## Properties of crystals of four elements: effective hole mass and minimum direct gap

For 10 crystals of four elements, the effective hole mass and minimum direct gap were computed with rSCAN using VASP, and the results are given in the table. The calculations start from structures previously relaxed with PBE.

| crystal | structure | hole mass (mₑ) | minimum direct gap (eV) |
|---|---|---|---|
| LaLuAl2O6 | P4/mmm | 1.40 | 4.18 |
| KSrVO4 | Pnma | 2.30 | 4.11 |
| ZrTiPb2O6 | P4/mmm | 0.49 | 2.69 |
| Si2GeSnO8 | Pm | 1.44 | 2.66 |
| Mg2Zn3CdO6 | P3m1 | 1.21 | 1.72 |
| Si4GePbN8 | R3m | 0.98 | 1.42 |
| Al2Ga3InN6 | P3m1 | 0.68 | 1.25 |
| GaIn2BN4 | Cm | 0.26 | 0.62 |
| Al3GaB2As6 | Cm | 0.23 | 0.58 |
| Cd4HgTe3S2 | Cm | 0.16 | 0.46 |

At 4.18 eV, LaLuAl2O6 has the largest minimum direct gap in the table, and Cd4HgTe3S2, at 0.46 eV, has the smallest. A larger minimum direct gap tends to go with a larger effective hole mass, although the relation is not strict. The tendency does not hold for ZrTiPb2O6 and Mg2Zn3CdO6: ZrTiPb2O6 has the larger minimum direct gap of the two, 2.69 eV against 1.72 eV, but its effective hole mass, 0.49 mₑ, is smaller than that of Mg2Zn3CdO6, 1.21 mₑ. Separating the 5 crystals that contain oxygen from the rest gives mean minimum direct gap values of 3.07 eV and 0.87 eV respectively. A similar minimum direct gap, 4.18 eV for LaLuAl2O6 and 4.11 eV for KSrVO4, does not imply a similar effective hole mass here, since the values are 1.40 mₑ and 2.30 mₑ.